The table below lists the maximum shift of a host atom and defect formation energy of 11 nickel vacancies, as calculated with PET-OMat-S in UPET.

```
crystal     crystal structure                                                                               defect  max. shift of a host atom (Å)  defect formation energy (eV)
Al5Ni2               P6_3/mmc                                           Ni vacancy (9-fold site), cell of 27 atoms                           0.15                         0.437
FeCoNi6                P4/mmm                           Ni vacancy (next to 2 Co, 2 Fe and 8 Ni), cell of 31 atoms                           0.07                         1.689
In2Ni6BiSb               Pmm2                     Ni vacancy (next to 2 Bi, 3 In, 5 Ni and 1 Sb), cell of 29 atoms                           0.12                         0.413
FeNi4Pd2Pt               Pmm2  Ni vacancy (site 2 of 4), −0.5% biaxial strain in the (010) plane, cell of 31 atoms                           0.05                         1.226
Ni2Pt               CdI2 type                                                         Ni vacancy, cell of 26 atoms                           0.04                         1.438
NiPdGe                 P4/nmm                                                         Ni vacancy, cell of 23 atoms                           0.08                         0.966
CoNi3Si8                 R-3m                                           Ni vacancy (site 1 of 2), cell of 35 atoms                           0.17                         2.459
FeNi6Pt                P4/mmm                                 Ni vacancy (next to 8 Ni and 4 Pt), cell of 31 atoms                           0.08                         1.272
Al4CoNiRu2               R-3m                                                         Ni vacancy, cell of 31 atoms                           0.04                         2.180
Mg3HfNi8                  R3m                                           Ni vacancy (site 1 of 4), cell of 35 atoms                           0.09                         1.698
VNi2                     Immm                                                         Ni vacancy, cell of 26 atoms                           0.07                         2.037
```

The defect formation energy and the maximum shift of a host atom show no evident connection across these crystals. Splitting the table into the 3 crystals that contain platinum and the remainder gives mean maximum shifts of a host atom of 0.06 Å and 0.10 Å, respectively. The defects are neutral, and their energies refer to atoms exchanged with the pure elements.